### Calculated Poisson's ratio, Young's modulus and Debye temperature of crystals of four elements

Below, the Poisson's ratio, Young's modulus and Debye temperature are listed for 11 crystals of four elements. These values were obtained from calculations with Stillinger-Weber in LAMMPS 22 Jul 2025.

| crystal | structure | Poisson's ratio | Young's modulus (GPa) | elastic Debye temperature (K) |
|---|---|---|---|---|
| Cd5HgSeS5 | Cm | 0.249 | 91 | 291 |
| Zn4CdSeS4 | Cm | 0.317 | 83 | 317 |
| ZnHg3Se2S2 | P3m1 | 0.336 | 64 | 206 |
| Cd8Te6SeS | Pmm2 | 0.288 | 58 | 206 |
| ZnCd6Te6Se | Cm | 0.298 | 55 | 199 |
| Zn2Hg2Te3S | Pmm2 | 0.349 | 51 | 182 |
| Zn2Cd3HgTe6 | P1 | 0.317 | 50 | 184 |
| Cd2Hg2Te3Se | Cm | 0.319 | 49 | 170 |
| ZnCdHg2Te4 | P-42m | 0.330 | 46 | 165 |
| CdHg3Te3Se | Cm | 0.331 | 45 | 157 |
| Hg8Te6SeS | Pmm2 | 0.351 | 40 | 144 |

Where the Debye temperature is higher, the Young's modulus is mostly higher too. Against this tendency, Zn4CdSeS4 has a higher Debye temperature than Cd5HgSeS5 (317 K against 291 K) and still a lower Young's modulus (83 GPa against 91 GPa).

A mean Debye temperature of 176 K is found for the 8 crystals that contain tellurium, compared with 271 K for the rest. Of all crystals listed, Zn4CdSeS4 has the highest Debye temperature, at 317 K, and Hg8Te6SeS the lowest, at 144 K. These results say nothing about whether each crystal can be made, and some of the crystals exist only on paper.